# Crystals that contain chlorine compared by maximum atomic spin moment and band gap

For 13 crystals that contain chlorine, the table gives maximum atomic spin moment and band gap. Everything in it was computed with HSE06 in VASP. The structures themselves come from an earlier relaxation with rev-vdW-DF2, not with the method used here. The mean atomic mass isn't a calculated result. It follows directly from the formula.

| crystal | structure | max. spin moment of an atom (μB) | mean atomic mass (u) | band gap (eV) |
|---|---|---|---|---|
| CrAlCl2O2 | Pmm2 | 2.930 | 30.31 | 3.6 |
| CrClO | P2/c | 2.890 | 34.48 | 4.2 |
| CrClO | Pmmn | 2.909 | 34.48 | 3.3 |
| FeClO | P2/c | 4.111 | 35.76 | 2.8 |
| CrCl3 | C2/m | 3.005 | 39.59 | 3.8 |
| MnCl2 | R-3m | 4.551 | 41.95 | 4.9 |
| MnCl2 | C2/m | 4.551 | 41.95 | 4.9 |
| FeCl2 | R-3m | 3.661 | 42.25 | 0.0 |
| NiCl2 | R-3m | 1.633 | 43.20 | 4.0 |
| CoCl2 | R-3m | 2.668 | 43.28 | 4.0 |
| CoCl2 | CdI2 type | 2.668 | 43.28 | 4.0 |
| Mn2As3P2BrCl2 | Cm | 4.348 | 54.74 | 0.0 |
| BaMnAsCl | Cm | 4.411 | 75.66 | 1.7 |

I don't see any clear relation between the maximum atomic spin moment and the band gap in this table. Split the table by whether the crystals contain manganese: the 4 that do average 4.465 μB in maximum atomic spin moment, the others 2.942 μB.